### Calculated shear modulus and bulk modulus of crystals that contain calcium

For this exercise I calculated the shear modulus and bulk modulus of 16 crystals that contain calcium with SevenNet-l3i5, running SevenNet, and collected the results in the table below. The formula alone fixes the mean atomic mass, so this column does not depend on the calculations.

```
crystal,structure,mean atomic mass (u),shear modulus (GPa),bulk modulus (GPa)
CaSn2PbO6,Fm-3m,58,81.5,144.87
SrCaZr2O6,Imm2,41,71.9,150.27
CaSc2TiO6,R3,27,66.9,154.86
CaHfSO2,P4/mmm,57,63.2,113.21
SrCaCu2O4,P4/mmm,40,59.8,114.08
SrCaNb2O6,Imm2,41,52.6,164.16
Ca2BiSbO6,C2/m,51,48.8,127.55
SrCaZr2O6,Pmm2,41,47.4,116.87
Ca2AgO3,C2/m,39,45.9,83.54
Ca3PbO,Pm-3m,69,33.2,60.80
SrCa3Al6O13,R3m,25,32.5,87.50
CaZn2O3,C2,36,24.8,102.43
CaPd2AsP,P4mm,72,21.7,99.09
Ca2Ir2S5O,Amm2,64,17.1,68.34
Ca3TiP2C,P-6m2,35,16.4,68.25
SrCaMg4Bi4,P2/m,106,12.4,34.16
```

A higher bulk modulus tends to come with a higher shear modulus here, although the pattern is not strict. There are exceptions, such as SrCaNb2O6 and CaSn2PbO6: SrCaNb2O6 has the higher bulk modulus (164.16 GPa against 144.87 GPa), yet its shear modulus is lower (52.6 GPa against 81.5 GPa). I also find an exception in Ca2BiSbO6 and CaHfSO2. With a higher bulk modulus than CaHfSO2 (127.55 GPa versus 113.21 GPa), Ca2BiSbO6 still has a lower shear modulus, 48.8 GPa versus 63.2 GPa. No crystal in the table has a shear modulus above that of CaSn2PbO6 (81.5 GPa) or below that of SrCaMg4Bi4 (12.4 GPa).